**Crystals of three elements: volume per atom and net spin moment per atom**

VASP was used with PBE to calculate volume per atom and net spin moment per atom. The calculations cover 8 crystals of three elements. The table below gives the results. The column for mean atomic mass does not come from the calculations. It is derived from the formula of each crystal.

<table>
<tr><th>crystal</th><th>structure</th><th>mean atomic mass (u)</th><th>volume per atom (Å³)</th><th>net moment per atom (μB)</th></tr>
<tr><td>Cr3PO7</td><td>R3m</td><td>27.18</td><td>11.68</td><td>0.8</td></tr>
<tr><td>ZnCr5As3</td><td>P-3c1</td><td>61.13</td><td>13.69</td><td>0.0</td></tr>
<tr><td>Ta5V2Fe6</td><td>R-3m</td><td>103.21</td><td>13.99</td><td>0.5</td></tr>
<tr><td>V3Mn2Ga6</td><td>Pmmn</td><td>61.91</td><td>14.45</td><td>0.3</td></tr>
<tr><td>Y3Ga2Ni6</td><td>Im-3m</td><td>68.94</td><td>15.97</td><td>0.0</td></tr>
<tr><td>Sr2Al9Ni3</td><td>Cmcm</td><td>42.44</td><td>17.02</td><td>0.0</td></tr>
<tr><td>Hf3Cr2In3</td><td>P6_3/mcm</td><td>122.99</td><td>20.02</td><td>0.0</td></tr>
<tr><td>Ba3Fe4As4</td><td>Pmmm</td><td>85.01</td><td>23.47</td><td>1.0</td></tr>
</table>

The volume per atom does not follow the net spin moment per atom in any clear way here.